### Calculated minimum direct gap and formation energy for crystals of three elements

Here we look at 8 crystals of three elements. Their minimum direct gap and formation energy were calculated with BLYP, using SIESTA 5.4.2, and are given in the table. Only the mean atomic mass is not a calculated result here. It follows from the formula alone.

```
crystal	structure	minimum direct gap (eV)	formation energy (eV/atom)	mean atomic mass (u)
KNaTe	Pnma	1.929	-1.1899	63.23
MgTiN2	P3m1	1.668	-1.5208	25.05
MgZn5O6	Cm	1.292	-1.8266	37.27
PbZrO3	cubic perovskite	2.494	-2.6377	69.28
ZrTiO4	P-4m2	2.373	-3.3342	33.85
LuTaO4	P2/c	4.259	-3.5283	69.99
ZrHfO4	P2_1/c	3.471	-3.6657	55.62
ZrHf3O8	Amm2	4.280	-3.7340	62.89
```

Most of the time, the crystals whose formation energy is higher are the ones whose minimum direct gap is smaller. One case that goes against this is KNaTe compared with MgZn5O6. With a formation energy of -1.1899 eV/atom against -1.8266 eV/atom, KNaTe has the higher formation energy, but its minimum direct gap of 1.929 eV is larger than the 1.292 eV of MgZn5O6. Of all the crystals in the table, ZrHf3O8 has the largest minimum direct gap (4.280 eV) and MgZn5O6 the smallest (1.292 eV).